The table below lists the minimum optical phonon frequency, maximum zone-centre phonon frequency without LO shift and Fermi velocity of 14 crystals that contain zinc. All values were calculated with PBEsol in GPAW 26.7.0.

| crystal | structure | min. optical phonon at Γ (cm⁻¹) | max. phonon at Γ, no LO shift (cm⁻¹) | mean Fermi velocity (×10⁵ m/s) |
|---|---|---|---|---|
| ZnAl3 | Cu3Au type | 129.63 | 306 | 14.4 |
| Mg3Zn | Cu3Au type | 121.89 | 281 | 10.8 |
| Sc3Zn | Cu3Au type | 134.58 | 271 | 1.8 |
| Sc2ZnIr | Heusler | 94.45 | 258 | 5.2 |
| Sc2ZnGa | Heusler | 150.35 | 237 | 3.1 |
| ZnNiSb | half-Heusler | 146.53 | 214 | 8.6 |
| Zr2ZnPd | P4/mmm | 88.57 | 206 | 3.5 |
| KZn2Ga | F-43m | 70.15 | 205 | 7.8 |
| ZnCu2Hg | Pmmm | 83.42 | 202 | 11.9 |
| MgZn2Hg | Heusler | 96.03 | 201 | 13.2 |
| Zn2Au | I4/mmm | 116.02 | 177 | 11.9 |
| ZnGa3 | Cu3Au type | 77.23 | 171 | 15.6 |
| Zn2Ge | antifluorite | 128.92 | 170 | 10.3 |
| ZnSnSe2 | R-3m | 25.73 | 155 | 6.2 |

Among the crystals in the table, ZnGa3 has the highest Fermi velocity, at 15.6 ×10⁵ m/s, and Sc3Zn has the lowest Fermi velocity, at 1.8 ×10⁵ m/s. Within this table, the Fermi velocity and the maximum zone-centre phonon frequency without LO shift show no clear relation to each other. A comparison of averages gives a mean Fermi velocity of 3.4 ×10⁵ m/s for the 3 crystals that contain scandium, against 10.4 ×10⁵ m/s for all other entries.